# Computed elastic constant C33 and elastic constant C44 of selected crystals that contain indium

We calculated the elastic constant C33 and elastic constant C44 of 9 crystals that contain indium with PET-MAD-S 1.6, using UPET. The table shows the results.

| crystal | structure | C33 (GPa) | C44 (GPa) |
|---|---|---|---|
| Ga2InB3N6 | P3m1 | 666 | 73.4 |
| Al2InN3 | I4/mmm | 340 | 193.6 |
| ScInN2 | P4/nmm | 309 | 138.2 |
| AlInP2 | P-4m2 | 103 | 48.8 |
| InAg9SnBi | P3m1 | 101 | 15.0 |
| In2SbAs | R3m | 89 | 19.3 |
| InAu3Bi4 | P-3m1 | 78 | 19.8 |
| InAlSb2 | P-4m2 | 66 | 30.0 |
| In2AgBiSe2 | I-4m2 | 51 | 14.4 |

Among these crystals, the elastic constant C33 is highest for Ga2InB3N6 (666 GPa) and lowest for In2AgBiSe2 (51 GPa). As a tendency, the elastic constant C44 increases with the elastic constant C33, so crystals with a higher elastic constant C33 mostly show a higher elastic constant C44. InAg9SnBi and InAlSb2 break the pattern. The elastic constant C33 is 101 GPa for InAg9SnBi and 66 GPa for InAlSb2, yet the elastic constant C44 of InAg9SnBi, 15.0 GPa, is lower than the 30.0 GPa of InAlSb2. On average, the elastic constant C33 is 438 GPa for the 3 crystals that contain nitrogen and 81 GPa for the rest.